## Computed minimum direct gap and effective electron mass of selected crystals that contain oxygen

This table contains 10 crystals that contain oxygen together with their minimum direct gap and effective electron mass, each calculated with PW91 as implemented in SIESTA.

```
crystal     structure  minimum direct gap (eV)  electron mass (mₑ)
VGaO4            Cmmm                    0.407               0.704
AlAgPt3O8         R3m                    1.019               1.107
BaCaTi2O6          Pm                    2.399               0.752
Na2TaNbO6          R3                    2.469               0.642
LaAlBi2O6          R3                    2.751               0.889
Si2GeSnO8          C2                    2.943               0.639
BaZr2PbO6        Pmm2                    3.468               0.663
Ba2SrHf3O9     P4/mmm                    3.828               0.473
Li4H3IO3       P2_1/m                    4.427               0.479
SiO2           P3_121                    6.025               0.649
```

- The largest effective electron mass in the table is found for AlAgPt3O8, with 1.107 mₑ. The smallest effective electron mass is that of Ba2SrHf3O9, with 0.473 mₑ.
- The minimum direct gap tends to decrease as the effective electron mass increases: crystals whose effective electron mass is larger mostly have a smaller minimum direct gap.
- LaAlBi2O6 and VGaO4 do not follow this trend. LaAlBi2O6 has the larger effective electron mass (0.889 mₑ against 0.704 mₑ), but its minimum direct gap is larger (2.751 eV against 0.407 eV).
- The same deviation occurs for BaZr2PbO6 relative to Na2TaNbO6. The larger effective electron mass belongs to BaZr2PbO6 (0.663 mₑ vs. 0.642 mₑ), but its minimum direct gap is larger (3.468 eV vs. 2.469 eV).
- Although the effective electron mass of Na2TaNbO6 (0.642 mₑ) is close to that of SiO2 (0.649 mₑ), their minimum direct gap differs markedly: 2.469 eV against 6.025 eV.